Calculated values, r2SCAN in the unnamed plane-wave code: gap between filled and empty levels, outward shift of the neighbours and maximum shift of a host atom for 10 point defects in crystals that contain aluminium, one row per crystal.

```
crystal,crystal structure,defect,gap between filled and empty levels (eV),mean outward shift of neighbours (Å),max. shift of a host atom (Å)
Al2InAs2P,P3m1,"In-on-P antisite, cell of 54 atoms",0.000,0.2,0.35
AlIn5As6,Cm,"Al-on-As antisite (site 1 of 6), cell of 36 atoms",0.000,0.0,0.15
AlGaSbP,Cm,"Sb vacancy, −1.5% biaxial strain in the (10-10) plane, cell of 35 atoms",0.000,-0.3,0.66
AlGa2In5Sb8,Amm2,"Ga-on-Sb antisite (next to 2 Ga and 2 In), cell of 32 atoms",0.000,-0.2,0.22
ScAlBi2O6,R3,"Al vacancy, cell of 39 atoms",0.000,0.3,0.50
ScAlN2,C2/m,"Al vacancy (site 2 of 2), cell of 23 atoms",0.000,0.2,0.18
Al4GaP5,Imm2,"P vacancy (next to 3 Al and 1 Ga), cell of 29 atoms",0.170,-0.2,0.31
Al3GaO6,Cm,"Al vacancy (site 1 of 3), cell of 29 atoms",0.442,0.2,0.38
Al5GaAs3P2N,Cm,"P-on-As antisite (site 2 of 3), cell of 36 atoms",0.471,-0.1,0.07
Al5HO8,P6_3mc,"O vacancy (site 2 of 4), cell of 27 atoms",3.460,0.0,0.15
```

I find no clear relation between the maximum shift of a host atom and the outward shift of the neighbours in this table. Averaged over the 5 crystals that contain gallium, the outward shift of the neighbours is -0.1 Å. For the rest it is 0.1 Å. The Al vacancy in ScAlBi2O6 has the largest outward shift of the neighbours in the table (0.3 Å), and the Sb vacancy in AlGaSbP has the smallest outward shift of the neighbours (-0.3 Å).